**Computed densities of states near the Fermi level of crystals of space group I4mm**

Calculations with revTPSS in VASP supplied the densities of states near the Fermi level of the 14 crystals of space group I4mm shown in the table. The calculations start from structures that had already been relaxed with PBE. The column for mean atomic mass reflects only the formula of each crystal, not any calculated property.

| crystal | mean atomic mass (u) | DOS within 0.2 eV of the Fermi level (states/eV per atom) |
|---|---|---|
| NiCuRu | 74.44 | 1.261 |
| FeCoNi | 57.82 | 1.005 |
| PdWSi | 106.12 | 0.918 |
| FeCoPt | 103.29 | 0.861 |
| VWSi | 87.62 | 0.802 |
| TaSbSe5 | 99.65 | 0.449 |
| WMoO5 | 51.40 | 0.392 |
| VCoNiSi6 | 37.45 | 0.314 |
| Zr3Hf2CN4 | 69.87 | 0.305 |
| VMoO5 | 32.41 | 0.297 |
| CoPt3Si4 | 94.56 | 0.185 |
| NiPt3Si4 | 94.53 | 0.182 |
| Pt3IrSi4 | 111.22 | 0.159 |
| WSiGe | 94.85 | 0.154 |

NiCuRu shows the highest density of states near the Fermi level in the table (1.261 states/eV per atom), while WSiGe shows the lowest density of states near the Fermi level (0.154 states/eV per atom). No consistent trend connects the mean atomic mass with the density of states near the Fermi level in this table.